Listed below are 11 crystals of space group I-4 with their lattice parameter c and Debye temperature, as obtained from WC calculations in SIESTA.

\begin{tabular}{lrr}
\hline
crystal & c (Å) & elastic Debye temperature (K) \\
\hline
GaInAg2Te4 & 12.5481 & 169 \\
MgHgSn2As4 & 12.0724 & 210 \\
InTlAg2S4 & 11.5955 & 182 \\
ZnCu2SiS4 & 10.3336 & 378 \\
Li2LuYF8 & 10.5937 & 341 \\
ZnCdSn2Sb4 & 12.9083 & 192 \\
MgHgPb2As4 & 12.4823 & 170 \\
MgCdSi2As4 & 10.8877 & 302 \\
AlGaAg2Te4 & 12.1447 & 178 \\
GaInHgTe4 & 12.3212 & 165 \\
Al2CuAuSe4 & 11.2014 & 198 \\
\hline
\end{tabular}

- The table shows a tendency for the lattice parameter c to be smaller in crystals whose Debye temperature is higher.
- The tendency does not hold in every case. Compare ZnCdSn2Sb4 and GaInHgTe4: the former has the higher Debye temperature (192 K against 165 K), but its lattice parameter c is larger (12.9083 Å against 12.3212 Å).
- For the 3 entries that contain gallium, the mean Debye temperature is 171 K, compared with 247 K for all other entries.